## A comparison of minimum direct gap and formation energy across crystals of space group Pm

For 10 crystals of space group Pm, the minimum direct gap and formation energy were calculated with PBEsol using VASP 6.6.1, and the results are gathered in the following table.

| crystal | minimum direct gap (eV) | formation energy (eV/atom) |
|---|---|---|
| Ag6MoGeS8 | 0.87 | -0.2404 |
| Mg6TeSe3S2 | 1.70 | -1.1934 |
| CdPbSe2O6 | 3.04 | -1.0213 |
| Bi4Te3Se3 | 0.70 | -0.2526 |
| MgZn3Se4 | 1.45 | -0.7890 |
| Al3BiO6 | 1.05 | -2.4407 |
| Al5GaSb6 | 0.81 | -0.1101 |
| YAl2Ga4InN8 | 1.46 | -0.7897 |
| Pb4SeS3 | 0.17 | -0.5330 |
| LiScNbAlO6 | 3.88 | -2.9311 |

Of all the crystals listed, LiScNbAlO6 shows the largest minimum direct gap (3.88 eV), while the smallest minimum direct gap belongs to Pb4SeS3 (0.17 eV). In most cases, a crystal whose minimum direct gap is larger than that of another has the lower formation energy of the two, though some pairs depart from this pattern. An exception can be seen in Ag6MoGeS8 compared with Pb4SeS3, since Ag6MoGeS8 has a larger minimum direct gap (0.87 eV as opposed to 0.17 eV) but a higher formation energy (-0.2404 eV/atom as opposed to -0.5330 eV/atom). The 3 crystals that contain oxygen have a mean minimum direct gap of 2.66 eV, while the remaining ones have a mean of 1.02 eV.